The following table contains calculated values of minimum direct gaps for 10 crystals of three elements. The calculations were carried out in Quantum ESPRESSO with WC. For the relaxation of the crystal structures, which was done before these calculations, r2SCAN had been used. The mean atomic mass in the table is not a result of the calculations. It follows directly from the formula.

| crystal | structure | minimum direct gap (eV) | mean atomic mass (u) |
|---|---|---|---|
| ScAlN2 | Cm | 3.28 | 25.0 |
| YScO3 | R-3c | 3.75 | 36.4 |
| CdCN2 | R-3m | 2.31 | 38.1 |
| Ca3SiSe | Imma | 0.42 | 45.5 |
| Zn4CdS5 | R3m | 1.44 | 53.4 |
| Zn5HgS6 | P3m1 | 0.81 | 60.0 |
| CaLa2S4 | I-42d | 2.12 | 63.7 |
| GaIn4P5 | I-4 | 0.62 | 68.4 |
| Zr3HfSe8 | P-4m2 | 0.29 | 90.3 |
| Pb3Te2Se | P-3m1 | 0.57 | 159.3 |

A larger minimum direct gap mostly goes with a lower mean atomic mass in this table, but not in every case. The trend does not hold everywhere. Compared with Ca3SiSe, CaLa2S4 has a larger minimum direct gap (2.12 eV against 0.42 eV), but its mean atomic mass is higher (63.7 u against 45.5 u). Of all crystals in the table, YScO3 has the largest minimum direct gap, 3.75 eV, while Zr3HfSe8 has the smallest minimum direct gap, 0.29 eV. When the mean minimum direct gap is taken separately, 0.43 eV is obtained for the 3 crystals that contain selenium and 2.05 eV for the others.